## Ionisation energy and band gap for films with (001) faces

Using PBEsol as implemented in GPAW, the ionisation energy and band gap were calculated for 13 films with (001) faces. The results are shown below.

| crystal | crystal structure | film | ionisation energy (eV) | band gap (eV) |
|---|---|---|---|---|
| AlPO4(001) | P2_1 | 4.5 Å | 8.3 | 5.67 |
| BaBr2(001) | Pnma | 4.9 Å | 7.4 | 4.99 |
| Ba2ICl3(001) | – | 9 Å, I at the surface | 6.5 | 4.24 |
| PbF2(001) | Pnma | 15.3 Å | 6.3 | 4.23 |
| NbInO4(001) | P2/c | 7.7 Å | 6.6 | 2.63 |
| MgSnO3(001) | C2/m | 12.0 Å | 7.1 | 2.11 |
| K3SbS4(001) | I-43m | 15.3 Å | 5.8 | 2.10 |
| SrCa2O3(001) | – | 14 Å, Sr at the surface | 3.0 | 2.02 |
| YWN3(001) | C2/c | 8.7 Å | 5.6 | 1.58 |
| ZnP2(001) | – | 14 Å, P at the surface | 5.1 | 1.44 |
| ZnSb2O6(001) | P4_2/mnm | 9.3 Å | 7.4 | 0.87 |
| Cu4Au2S3(001) | – | 8 Å, Au at the surface | 4.8 | 0.86 |
| TaAlTeO3(001) | – | 10 Å, Te at the surface | 4.6 | 0.20 |

As a rule, the band gap and the ionisation energy rise together here, although the rule need not hold for every pair. Not every pair follows this. Although PbF2(001) has a larger band gap than ZnSb2O6(001) (4.23 eV against 0.87 eV), its ionisation energy is lower (6.3 eV against 7.4 eV). Looking down the ionisation energy column, the largest value belongs to AlPO4(001) (8.3 eV) and the smallest to SrCa2O3(001) (3.0 eV). Compare ZnSb2O6(001) with Cu4Au2S3(001). Their band gaps are almost equal, 0.87 eV and 0.86 eV, while their ionisation energies differ clearly: 7.4 eV against 4.8 eV.